**Crystals of space group I4_1md: longitudinal speed of sound, elastic constant C11 and elastic constant C33**

The table below gives the calculated longitudinal speed of sound, elastic constant C11 and elastic constant C33 of 9 crystals of space group I4_1md, obtained with r2SCAN in the unnamed plane-wave code.

```
crystal  longitudinal speed of sound (km/s)  C11 (GPa)  C33 (GPa)
TaN                                     6.9        782     708.71
NbN                                     9.0        726     645.31
WMoC                                    6.6        677     524.87
TiWN                                    6.3        517     397.22
TiMoC                                   6.7        434     277.09
HfGeO4                                  6.8        430     503.41
NbAs                                    6.0        289     237.19
LaIrGe                                  3.9        161     198.93
LaAlGe                                  5.1        110     172.49
```

NbN has the highest longitudinal speed of sound in the table (9.0 km/s), and LaIrGe the lowest longitudinal speed of sound (3.9 km/s). In most cases a crystal with a higher longitudinal speed of sound also has a higher elastic constant C33. The tendency does not hold for NbN against TaN: the longitudinal speed of sound is higher for NbN (9.0 km/s against 6.9 km/s), whereas its elastic constant C33 is lower (645.31 GPa against 708.71 GPa).